### Crystals that contain gallium: minimum direct gaps

Below are the calculated minimum direct gaps of 8 crystals that contain gallium. The calculations used LAK as implemented in VASP. The crystal structures used here had been relaxed beforehand with r2SCAN. The mean atomic mass is not a result of the calculations, but follows directly from the chemical formula.

```
crystal,structure,minimum direct gap (eV),mean atomic mass (u)
ScGaN2,P3m1,3.0,35.67
Ga2SeS,Pmn2_1,2.4,62.62
InGaZnO4,R3m,2.0,44.85
CaGaGeH,P3m1,1.7,45.86
GaAs,zinc blende,1.4,72.32
GaInN2,P-6m2,0.9,53.14
Ga4SbAs3,Pmm2,0.8,78.18
Ga5SbAsP3,R3m,0.4,63.82
```

In minimum direct gap, the table spans from Ga5SbAsP3, at 0.4 eV, up to ScGaN2, at 3.0 eV. In most pairs of crystals, the one with the larger minimum direct gap has the lower mean atomic mass. The comparison of Ga2SeS with CaGaGeH runs against the tendency: the minimum direct gap of Ga2SeS is larger (2.4 eV against 1.7 eV), whereas its mean atomic mass is higher (62.62 u against 45.86 u). The 3 crystals that contain arsenic have a mean minimum direct gap of 0.9 eV, compared with 2.0 eV for the others.